Calculations with PBEsol in Quantum ESPRESSO give the gap between filled and empty levels and maximum atomic spin moment of the 15 point defects in crystals that contain nitrogen shown in the table.

| crystal | crystal structure | defect | gap between filled and empty levels (eV) | max. spin moment of an atom (μB) |
|---|---|---|---|---|
| Sc2GaN3 | P3m1 | Ga vacancy (site 1 of 2), cell of 35 atoms | 0.000 | 0.514 |
| YAlN2 | P3m1 | 5.56% C | 0.068 | 0.412 |
| AlInBN3 | Cm | N vacancy (site 5 of 6), cell of 35 atoms | 0.068 | 0.037 |
| GaInN2 | I-42d | Ga vacancy, cell of 31 atoms | 0.026 | 0.472 |
| Ge3N4 | I-43d | Ge vacancy, cell of 27 atoms | 0.000 | 0.480 |
| Y2Sc2AlN5 | R3m | 6.67% C | 0.000 | 0.351 |
| AlGa5N6 | P3m1 | Al vacancy, cell of 47 atoms | 0.016 | 0.465 |
| ScAl2GaN4 | P-42m | Pb-doped, cell of 32 atoms | 0.000 | 0.131 |
| Hf5GeN8 | Pm | 12.5% C | 0.759 | 0.444 |
| Al3Ga2InN6 | P3m1 | Si-doped, cell of 36 atoms | 0.000 | 0.208 |
| InAlN2 | P3m1 | 5.56% Si, +1.6% biaxial strain in the (0001) plane | 0.000 | 0.190 |
| Al2GaInN4 | Pm | Hg-doped, cell of 32 atoms | 0.000 | 0.149 |
| CuPN2 | I-42d | Pd-doped, cell of 64 atoms | 0.300 | 0.450 |
| NaNO3 | R-3c | 8.33% F | 0.771 | 0.192 |
| GaN | wurtzite | Ga interstitial, cell of 37 atoms | 0.000 | 0.049 |

At one end of the maximum atomic spin moment range stands the Ga vacancy in Sc2GaN3 with 0.514 μB. At the other end stands the N vacancy in AlInBN3 with 0.037 μB. Plotting the maximum atomic spin moment against the gap between filled and empty levels for these entries gives no recognizable trend.